### Crystals of three elements, formation energy and volume per atom

Table of formation energy and volume per atom, calculated with PBEsol in VASP 6.6.1, covering 10 crystals of three elements. Mean atomic mass comes straight from the formula, not from the calculations.

```
crystal   structure  formation energy (eV/atom)  volume per atom (Å³)  mean atomic mass (u)
Zr6As5C        C2/m                     -1.1090                  18.7                  77.8
Al2TeS       P4/mmm                     -0.2855                  21.0                  53.4
MgTiO3         C2/m                     -3.0186                  10.4                  24.0
TaVO4          Cmmm                     -2.6410                  10.9                  49.3
Al2RhRu     Heusler                     -0.9092                  13.1                  64.5
CrPbO4         Pnma                     -1.7091                  15.1                  53.9
MgBi2O5        Cmcm                     -1.4416                  15.5                  65.3
SiGe2Sb4     P2_1/m                      0.3082                  31.9                  94.3
Y4As2S3       P-6m2                     -1.6545                  24.6                  66.8
In7Sb4P3        R3m                     -0.0744                  30.5                  98.8
```

In crystals whose volume per atom is larger, the mean atomic mass is mostly higher. Compare Al2TeS with Al2RhRu: Al2TeS has the larger volume per atom (21.0 Å³ against 13.1 Å³) but the lower mean atomic mass (53.4 u against 64.5 u).